We calculate the elastic constant C13 and bulk modulus of 12 crystals that contain aluminium. We use PET-OMat-S and run the calculations in UPET. The table below shows the results.

```
crystal,structure,C13 (GPa),bulk modulus (GPa)
Al3CoIr4,P3m1,133,219
AlFe2Si,Heusler,144,206
AlNi6Pt,P4/mmm,163,195
Al6Co2AgIr3,P-3m1,111,174
LaScAl2O6,P-3m1,141,163
NbAlNiCu,P4mm,137,159
Al6Pt3Ir,P3m1,103,153
Al4CoNi2Ag,P4/mmm,131,142
Mn6AlAgC2,P4/mmm,81,140
AlGa2PN2,I-4m2,98,128
VAlSb,P3_112,76,127
Al5Sb3As2,I-4m2,40,55
```

At the top of the bulk modulus scale stands Al3CoIr4, with 219 GPa. At the bottom stands Al5Sb3As2, with 55 GPa. Crystals with a higher bulk modulus mostly have a higher elastic constant C13 as well. An exception is Al3CoIr4 against AlNi6Pt. Its bulk modulus is higher (219 GPa against 195 GPa), yet its elastic constant C13 is lower (133 GPa against 163 GPa). Al6Co2AgIr3 and NbAlNiCu also break the trend. Al6Co2AgIr3 has the higher bulk modulus, 174 GPa against 159 GPa. Yet its elastic constant C13 is lower than that of NbAlNiCu, 111 GPa against 137 GPa. The bulk modulus of Al4CoNi2Ag is 142 GPa. The bulk modulus of Mn6AlAgC2 is 140 GPa, nearly the same. Yet the elastic constant C13 is 131 GPa for Al4CoNi2Ag and 81 GPa for Mn6AlAgC2.